Here we consider 10 crystals that contain lithium and report their band gap and formation energy, which were calculated at the PBE level with Quantum ESPRESSO. The mean atomic mass simply reflects the formula of each crystal and is not a calculated result.

```
crystal             mean atomic mass (u)  band gap (eV)  formation energy (eV/atom)
Li6AsPO8 (Pm)                      17.22          4.570                       -2.15
LiNbO2 (P3m1)                      32.96          0.000                       -2.14
LiNbO2 (P-3m1)                     32.96          0.000                       -1.93
LiCrC2O6 (R32)                     17.90          1.811                       -1.61
Li2IrReO6 (R-3)                    48.83          0.188                       -1.52
Li5PCl2 (P2/m)                     17.07          1.670                       -1.24
LiVS3 (R3c)                        30.81          0.392                       -0.78
LiAl3Ni12 (P4/mmm)                 49.51          0.000                       -0.32
LiAg2Pb (Heusler)                 107.47          0.000                       -0.13
Li4Tl2SeC (R-3m)                   65.94          0.000                        0.04
```

The mean atomic mass and the band gap broadly move in opposite directions: where the mean atomic mass is higher, the band gap is usually smaller. Not every pair follows this pattern. Although Li2IrReO6 has a higher mean atomic mass than LiNbO2 (P3m1), 48.83 u versus 32.96 u, its band gap of 0.188 eV is larger than that of LiNbO2 (P3m1), which is 0.000 eV. The crystals Li6AsPO8 and Li5PCl2 have nearly the same mean atomic mass, 17.22 u and 17.07 u, yet their band gaps differ clearly, at 4.570 eV and 1.670 eV.